**Calculated transverse speed of sound, mean nearest-neighbour distance and elastic constant C44 of crystals that contain scandium**

Listed below are transverse speed of sound, mean nearest-neighbour distance and elastic constant C44 for 16 crystals that contain scandium. None of the values is measured, since all come from SevenNet-l3i5 calculations in SevenNet.

\begin{tabular}{lrrrr}
\hline
crystal & structure & transverse speed of sound (km/s) & mean nearest-neighbour distance (Å) & C44 (GPa) \\
\hline
ScGaO3 & P6\_3cm & 4.01 & 1.983 & 104 \\
ScGaN2 & P3m1 & 3.35 & 1.999 & 43 \\
Sc2AlInO6 & R3 & 4.09 & 2.000 & 79 \\
ScGaO3 & R32 & 3.90 & 2.014 & 67 \\
ScZn2InO5 & P6\_3/mmc & 3.03 & 2.023 & 44 \\
Na3Sc3Ga2N6 & P-6 & 3.43 & 2.029 & 48 \\
La2ScAlO6 & R-3 & 3.53 & 2.048 & 64 \\
YScAlBiO6 & R3 & 3.11 & 2.050 & 58 \\
ScZnInO4 & R3m & 3.10 & 2.054 & 49 \\
Sr2ScNbO6 & P4/mmm & 3.99 & 2.160 & 57 \\
ScN & rock salt & 5.74 & 2.255 & 146 \\
Y2Sc3GaN6 & P3m1 & 4.35 & 2.287 & 98 \\
YScInN3 & P3m1 & 3.80 & 2.345 & 78 \\
Sc3ZnO & Pm-3m & 2.94 & 2.373 & 36 \\
ScTaFe2 & Heusler & 2.26 & 2.665 & 43 \\
ScAlAs2 & P4/mmm & 2.53 & 2.701 & 23 \\
\hline
\end{tabular}

The transverse speed of sound ranges from 2.26 km/s for ScTaFe2 to 5.74 km/s for ScN. In most cases, a higher transverse speed of sound goes with a higher elastic constant C44. The trend does not hold for ScGaN2 relative to ScZnInO4. The transverse speed of sound is higher for ScGaN2 (3.35 km/s) than for ScZnInO4 (3.10 km/s). The elastic constant C44 of ScGaN2 (43 GPa) is nonetheless lower than that of ScZnInO4 (49 GPa). A further exception is Na3Sc3Ga2N6, which has a higher transverse speed of sound than YScAlBiO6 (3.43 km/s against 3.11 km/s). Its elastic constant C44, however, is lower, at 48 GPa against 58 GPa.